### Hydrogen interstitials compared by maximum shift of a host atom and maximum gap near the Fermi level

Calculations with PBEsol in GPAW provide the maximum shift of a host atom and maximum gap near the Fermi level of the 16 hydrogen interstitials shown in the table below.

```
crystal    crystal structure                            defect  max. shift of a host atom (Å)  max. gap near the Fermi level (eV)
Al3As2P                I-4m2  H interstitial, cell of 31 atoms                          1.020                               1.028
Al2AsP                  P3m1  H interstitial, cell of 49 atoms                          0.632                               0.961
CdSe             zinc blende  H interstitial, cell of 33 atoms                          0.694                               0.472
Na5BrCl4                R-3m  H interstitial, cell of 31 atoms                          0.128                               1.468
SiSnC2                  P3m1  H interstitial, cell of 33 atoms                          0.201                               1.016
ZrSnS4                  Imma  H interstitial, cell of 25 atoms                          0.190                               0.306
SiO2                  P3_221  H interstitial, cell of 28 atoms                          0.685                               4.253
Cs2AgBiF6              Fm-3m  H interstitial, cell of 31 atoms                          2.208                               1.288
VAlC2                    R3m  H interstitial, cell of 29 atoms                          0.171                               0.925
SiGe4SnN8                 Pm  H interstitial, cell of 29 atoms                          0.840                               1.494
Li2PdH4               I4/mmm  H interstitial, cell of 29 atoms                          0.491                               0.925
SiGe             zinc blende  H interstitial, cell of 33 atoms                          0.511                               0.401
Si                   diamond  H interstitial, cell of 33 atoms                          0.437                               0.225
Si3Ge3N8                  P3  H interstitial, cell of 29 atoms                          0.364                               2.576
K2NiF4                I4/mmm  H interstitial, cell of 29 atoms                          0.761                               0.752
Mg3NiF8                 P2/m  H interstitial, cell of 25 atoms                          0.692                               0.701
```

Within this set of crystals, the maximum gap near the Fermi level does not appear to depend on the maximum shift of a host atom in any systematic way.